We ran PBE+D3(BJ) calculations in GPAW 26.7.0 for 6 crystals that contain oxygen and report their minimum direct gaps in the following table. All structures were first relaxed with PBE and then used as they were. The mean atomic mass is not a result of the calculations. It follows directly from the formula.

\begin{tabular}{lrrr}
\hline
crystal & structure & mean atomic mass (u) & minimum direct gap (eV) \\
\hline
CaCu2O2 & I4\_1/amd & 39.8 & 1.6 \\
ZnSn2PbO6 & Cm & 60.6 & 2.0 \\
SnO2 & C222\_1 & 50.2 & 2.1 \\
GeO2 & C222\_1 & 34.9 & 3.3 \\
SiO2 & C222\_1 & 20.0 & 5.6 \\
CO2 & C222\_1 & 14.7 & 6.9 \\
\hline
\end{tabular}

As a rule, the mean atomic mass tends to be lower where the minimum direct gap is larger. Compare ZnSn2PbO6 and CaCu2O2: ZnSn2PbO6 has a larger minimum direct gap, 2.0 eV against 1.6 eV, and still its mean atomic mass of 60.6 u is higher than the 39.8 u of CaCu2O2. CO2 has the largest minimum direct gap in the table, 6.9 eV, and CaCu2O2 the smallest, 1.6 eV. Down one group (CO2 6.9 eV, SiO2 5.6 eV, GeO2 3.3 eV, SnO2 2.1 eV), the minimum direct gap decreases without exception.